We report the band gap and lattice parameter c of 17 crystals of space group P2 that contain oxygen. The values were obtained from PBEsol calculations in SIESTA 5.4.2.

| crystal | band gap (eV) | c (Å) |
|---|---|---|
| ZrSiGeO6 | 4.423 | 5.657 |
| HfTiVMoO8 | 0.000 | 5.575 |
| Li6NbAsO8 | 2.915 | 5.123 |
| YScNb2O8 | 3.144 | 5.172 |
| SiGe2SnO8 | 1.701 | 4.864 |
| TaNbIn2O8 | 3.197 | 5.160 |
| LaLuTaNbO8 | 3.385 | 5.351 |
| HfTiMo2O8 | 0.000 | 5.621 |
| LaTiTaNbO8 | 0.000 | 5.223 |
| Nb2GaInO8 | 3.030 | 5.061 |
| Hf2TiMoO8 | 0.000 | 5.736 |
| LaYTaNbO8 | 3.394 | 5.378 |
| Hf2TiVO8 | 0.000 | 5.674 |
| ZrHfGe2O8 | 3.217 | 5.678 |
| ZrHf2TiO8 | 2.994 | 5.870 |
| Hf2TiTaO8 | 0.000 | 5.780 |
| Li6SbAsO8 | 2.802 | 5.137 |

The lattice parameter c is almost equal for Hf2TiVO8 (5.674 Å) and ZrHfGe2O8 (5.678 Å), whereas the band gap is 0.000 eV and 3.217 eV, respectively. The band gap does not follow the lattice parameter c in any clear way here. The mean band gap is 0.428 eV among the 7 crystals that contain titanium and 3.121 eV among the others. PBEsol usually gives band gaps that are smaller than those measured.